Table of lattice parameter c, lattice parameter b and Debye temperature for crystals of space group P1 that contain arsenic

Here are lattice parameter c, lattice parameter b and Debye temperature for 6 crystals of space group P1 that contain arsenic. The calculations used PBEsol and were carried out in VASP.

| crystal | c (Å) | b (Å) | elastic Debye temperature (K) |
|---|---|---|---|
| Mg2AsP7 | 7.592 | 5.1619 | 430 |
| Be2SiSnSb3As | 7.103 | 5.8046 | 307 |
| Cd2GeSnAsP3 | 7.002 | 5.8750 | 287 |
| Be2SiSnSb2As2 | 6.944 | 5.6912 | 331 |
| Be2SiSnSbAs3 | 6.820 | 5.5780 | 356 |
| Ta2SbAsO8 | 5.532 | 5.5312 | 373 |

The Debye temperature ranges from 287 K for Cd2GeSnAsP3 to 430 K for Mg2AsP7. The order by Debye temperature is the exact reverse of the order by lattice parameter b. There is no exception.